**Calculated surface energy, ionisation energy, band gap and electron affinity for films that contain arsenic**

This table covers surface energy, ionisation energy, band gap and electron affinity for 6 films that contain arsenic. The numbers come from calculations. They were run in GPAW with PBEsol.

| crystal | crystal structure | film | surface energy (J/m²) | ionisation energy (eV) | band gap (eV) | electron affinity (eV) |
|---|---|---|---|---|---|---|
| Al3InBi3As(010) | Cm | 11.1 Å | 0.4 | 4.507 | 0.342 | 4.165 |
| AlGa2BAs4(11-20) | P3m1 | 5.8 Å | 0.6 | 5.093 | 0.185 | 4.908 |
| In3AsP2(11-20) | P3m1 | 8.4 Å | 0.6 | 5.127 | 1.121 | 4.006 |
| GaAlAs2(110) | I-42d | 14.0 Å | 0.8 | 5.140 | 0.709 | 4.431 |
| AlAs(110) | zinc blende | 16.1 Å | 0.8 | 5.354 | 0.909 | 4.445 |
| Al3AsP2(100) | Imm2 | 7.8 Å | 0.9 | 5.650 | 1.207 | 4.443 |

Compare the band gap with the ionisation energy. Crystals with a larger band gap mostly have a higher ionisation energy too. This is a tendency, not a rule. An exception is Al3InBi3As(010) compared with AlGa2BAs4(11-20). Its band gap is larger: 0.342 eV versus 0.185 eV. Its ionisation energy is lower: 4.507 eV versus 5.093 eV. Among these crystals, Al3AsP2(100) has the largest band gap. AlGa2BAs4(11-20) has the smallest one.